The following 8 crystals of space group R-3 that contain oxygen were calculated with HSE06. The program was VASP. The table shows their net spin moments per atom. A prior relaxation with PBEsol provided the crystal structures. The mean atomic mass is not a result of the calculations. It follows directly from the formula.

```
crystal,net moment per atom (μB),mean atomic mass (u)
CoSnO3,0.0,45.1
MnGeO3,0.0,35.1
La2AlFeO6,0.1,45.7
La2CrFeO6,0.2,48.2
MgFeO3,0.4,25.6
VAlO3,0.4,25.2
CdFeC2O6,0.4,28.8
MnFeC2O6,0.9,23.1
```

The 5 crystals that contain iron have a mean net spin moment per atom of 0.4 μB. For the others, the mean is 0.1 μB. On the whole, the net spin moment per atom is smaller where the mean atomic mass is higher. This is a tendency, not a law. La2CrFeO6 is an exception. Its mean atomic mass is higher than that of MnGeO3 (48.2 u against 35.1 u). Yet its net spin moment per atom, 0.2 μB, is larger than that of MnGeO3, 0.0 μB.